In this section we look at 7 crystals of three elements, whose bulk modulus, Young's modulus, mean nearest-neighbour distance and elastic constant C44 were calculated with PBE in VASP 6.6.1 and are given in the table below.

```json
[
  {"crystal": "SrPbO3", "structure": "cubic perovskite", "bulk modulus (GPa)": 102, "Young's modulus (GPa)": 143.97, "mean nearest-neighbour distance (Å)": 2.323, "C44 (GPa)": 44.26},
  {"crystal": "TaSiC2", "structure": "P-4m2", "bulk modulus (GPa)": 194, "Young's modulus (GPa)": 168.63, "mean nearest-neighbour distance (Å)": 1.977, "C44 (GPa)": 68.29},
  {"crystal": "Ta6CN2", "structure": "P312", "bulk modulus (GPa)": 280, "Young's modulus (GPa)": 385.70, "mean nearest-neighbour distance (Å)": 2.171, "C44 (GPa)": 163.17},
  {"crystal": "TiHgN2", "structure": "P3m1", "bulk modulus (GPa)": 125, "Young's modulus (GPa)": 91.58, "mean nearest-neighbour distance (Å)": 1.974, "C44 (GPa)": 19.67},
  {"crystal": "AlInO3", "structure": "R3c", "bulk modulus (GPa)": 167, "Young's modulus (GPa)": 238.37, "mean nearest-neighbour distance (Å)": 1.951, "C44 (GPa)": 84.00},
  {"crystal": "ScAlSb2", "structure": "R3m", "bulk modulus (GPa)": 43, "Young's modulus (GPa)": 25.36, "mean nearest-neighbour distance (Å)": 2.741, "C44 (GPa)": 3.26},
  {"crystal": "Cs2PbF6", "structure": "Fm-3m", "bulk modulus (GPa)": 12, "Young's modulus (GPa)": 11.61, "mean nearest-neighbour distance (Å)": 2.387, "C44 (GPa)": 4.26}
]
```

In the table, Ta6CN2 has the highest Young's modulus and Cs2PbF6 the lowest, with values of 385.70 GPa and 11.61 GPa respectively. On the whole, crystals with a higher Young's modulus also tend to have a higher elastic constant C44, although the trend is not without exceptions. The tendency does not hold for ScAlSb2 and Cs2PbF6. With a higher Young's modulus (25.36 GPa against 11.61 GPa), ScAlSb2 still has a lower elastic constant C44 (3.26 GPa against 4.26 GPa).